# On the effective electron mass, elastic constant C11 and minimum optical phonon frequency of crystals that contain carbon

The effective electron mass, elastic constant C11 and minimum optical phonon frequency of 6 crystals that contain carbon were calculated with PBEsol by means of CP2K 2026.2. The values are reported in the table below.

```
crystal   structure  electron mass (mₑ)  C11 (GPa)  min. optical phonon at Γ (cm⁻¹)
TiSiC2         P3m1               0.262      343.2                           200.84
Al2CS           R3m               0.308      222.6                           145.76
GeSnC6        P-42m               0.487      378.2                           204.74
Si3SnC4       P-43m               0.516      323.7                           219.48
K2SrC2O6       R-3m               0.697       96.6                            70.22
CaHgC2O6        R-3               0.866      137.7                            69.59
```

- Of all entries, the minimum optical phonon frequency of Si3SnC4 is the highest, with 219.48 cm⁻¹. The minimum optical phonon frequency of CaHgC2O6 is the lowest, with 69.59 cm⁻¹.
- As a rule, though not without exceptions, the crystals with the higher elastic constants C11 are also those with the higher minimum optical phonon frequencies.
- The tendency does not hold for TiSiC2 and Si3SnC4. Here TiSiC2 has the higher elastic constant C11 (343.2 GPa, against 323.7 GPa for Si3SnC4), but its minimum optical phonon frequency, 200.84 cm⁻¹, is lower than the 219.48 cm⁻¹ found for Si3SnC4.